**Distance to the site's neighbours and density of states near the Fermi level for a set of point defects in crystals that contain tin**

Here are calculated values for 7 point defects in crystals that contain tin, covering distance to the site's neighbours and density of states near the Fermi level, obtained with PBEsol using the unnamed code.

```
crystal,crystal structure,defect,mean distance to neighbours (Å),DOS within 0.4 eV of the Fermi level (states/eV per atom)
Si3Ge3SnC,Pmm2,16.7% Al,2.143,0.17
CuSn3O4,–,"F-doped, sheet, cell of 32 atoms",2.383,0.14
Si4Ge5Sn,R3m,"Ga-doped, cell of 40 atoms",2.423,0.09
SiGe2Sn,P3m1,"Sb-doped, cell of 32 atoms",2.666,0.25
Sn,diamond,12.5% Al,2.689,0.38
Au5Sn,R32,"Li-doped, cell of 24 atoms",2.891,0.28
Ge2Sn3,Cm,25% Si,2.900,0.45
```

Of all the entries, Ge2Sn3 with 25% Si shows the highest density of states near the Fermi level (0.45 states/eV per atom) and Ga-doped Si4Ge5Sn the lowest (0.09 states/eV per atom). Crystals with a larger distance to the site's neighbours tend to have a higher density of states near the Fermi level as well, though the trend is not strict. The trend breaks for Ga-doped Si4Ge5Sn relative to Si3Ge3SnC with 16.7% Al, where a larger distance to the site's neighbours (2.423 Å rather than 2.143 Å) comes with a density of states near the Fermi level that is lower, namely 0.09 states/eV per atom rather than 0.17 states/eV per atom. Splitting the table, the 3 crystals that contain silicon come to a mean density of states near the Fermi level of 0.17 states/eV per atom, and the others to 0.31 states/eV per atom.